We calculated the band gaps of 12 crystals that contain phosphorus with HSE03 in VASP. The results are collected in the table below. The structures used here are not relaxed with the same method. They were relaxed earlier with r2SCAN. The mean atomic mass follows from the chemical formula alone, so it is not a calculated result.

```
crystal	structure	band gap (eV)	mean atomic mass (u)
BP	rock salt	0.0	20.89
BP	zinc blende	1.8	20.89
Al2PN	Cm	1.2	24.74
B5Sb2P3	R3m	0.7	39.05
LuPO4	I4_1/amd	7.7	44.99
Al5As4P	R3m	1.9	46.56
GaInAsP3	P3m1	0.0	58.73
TaP4	P4/mmm	0.0	60.97
AlIn2AsP2	P3m1	1.2	65.58
Ga5As4P	Imm2	1.5	67.93
BaCd2P2	P-3m1	1.3	84.82
In6As4PN	Pm	0.0	86.13
```

The band gap does not follow the mean atomic mass in any clear way for these crystals.